Comparing volume per atom, minimum optical phonon frequency, band gap and maximum zone-centre phonon frequency without LO shift across crystals that contain calcium

Here we look at 12 crystals that contain calcium. Their volume per atom, minimum optical phonon frequency, band gap and maximum zone-centre phonon frequency without LO shift were calculated with r2SCAN, using the unnamed plane-wave code, and are given in the table.

```
crystal,volume per atom (Å³),min. optical phonon at Γ (cm⁻¹),band gap (eV),"max. phonon at Γ, no LO shift (cm⁻¹)"
CaZr2PbO6 (P4/mmm),14.1,-157.2,3.36,792.0
Ca2MgTe3 (Cc),40.5,28.4,3.25,242.4
Ca2MgSe3 (Cc),32.0,38.1,3.50,271.4
CaCl2 (Pnnm),28.1,44.4,6.02,250.2
SrCa2As2 (P-3m1),30.6,98.0,1.91,218.8
CaBiAsO6 (P312),13.1,106.5,2.20,663.4
CaGa2 (P6_3/mmc),21.0,107.5,0.00,240.2
Ca2SnO4 (Imma),14.6,114.8,2.70,609.9
CaCoNiGe2 (I-4m2),16.3,123.7,0.00,271.5
Ca2VO4 (I4/mmm),11.8,136.9,0.00,661.6
CaSb2O6 (P-31m),13.4,141.8,3.66,665.0
CaSnO3 (R-3),13.4,157.7,3.79,623.5
```

The largest volume per atom we found belongs to Ca2MgTe3, at 40.5 Å³. The smallest belongs to Ca2VO4, at 11.8 Å³. Most of the time, the crystals whose maximum zone-centre phonon frequency without LO shift is higher are the ones whose volume per atom is smaller. This does not hold for CaZr2PbO6 and Ca2VO4, though: the maximum zone-centre phonon frequency without LO shift of CaZr2PbO6 is higher (792.0 cm⁻¹ compared with 661.6 cm⁻¹), yet its volume per atom is larger than that of Ca2VO4 (14.1 Å³ compared with 11.8 Å³). If we only looked at the maximum zone-centre phonon frequency without LO shift, Ca2MgSe3 and CaCoNiGe2 would seem alike (271.4 cm⁻¹ and 271.5 cm⁻¹), but the volume per atom separates them clearly (32.0 Å³ against 16.3 Å³). Negative entries in this phonon table are imaginary frequencies written with a minus sign. They show that the structure isn't stable as it is.